Calculated maximum atomic spin moment and gap between filled and empty levels for a set of lead-doped crystals

For 10 lead-doped crystals, the maximum atomic spin moment and gap between filled and empty levels given below were computed with VASP at the HSE06 level. The geometries used here were obtained from an earlier relaxation with r2SCAN.

```
crystal	crystal structure	defect	max. spin moment of an atom (μB)	gap between filled and empty levels (eV)
LiNbO3	R3c	Pb-doped, cell of 40 atoms	0.20	0.000
MoBiF6	R-3	Pb-doped, cell of 32 atoms	2.62	0.000
Al7Sb2P5	R3m	Pb-doped, cell of 42 atoms	0.11	0.000
ScVO4	I4_1/a	Pb-doped, cell of 24 atoms	0.26	0.037
GaAgTe2	I-42d	Pb-doped, cell of 32 atoms	0.10	0.056
ScInN2	P3m1	Pb-doped, cell of 36 atoms	0.15	0.326
Ga3AlN4	P-43m	Pb-doped, cell of 32 atoms	0.15	0.377
AlAgS2	I-42d	Pb-doped, cell of 32 atoms	0.13	0.525
GaAlN2	P3m1	Pb-doped, cell of 36 atoms	0.20	0.655
YAlO3	Pnma	Pb-doped, cell of 40 atoms	0.33	1.287
```

The 5 crystals that contain aluminium have a mean gap between filled and empty levels of 0.569 eV, compared with 0.084 eV for the remaining entries. Within this table, no clear relation between the maximum atomic spin moment and the gap between filled and empty levels is apparent.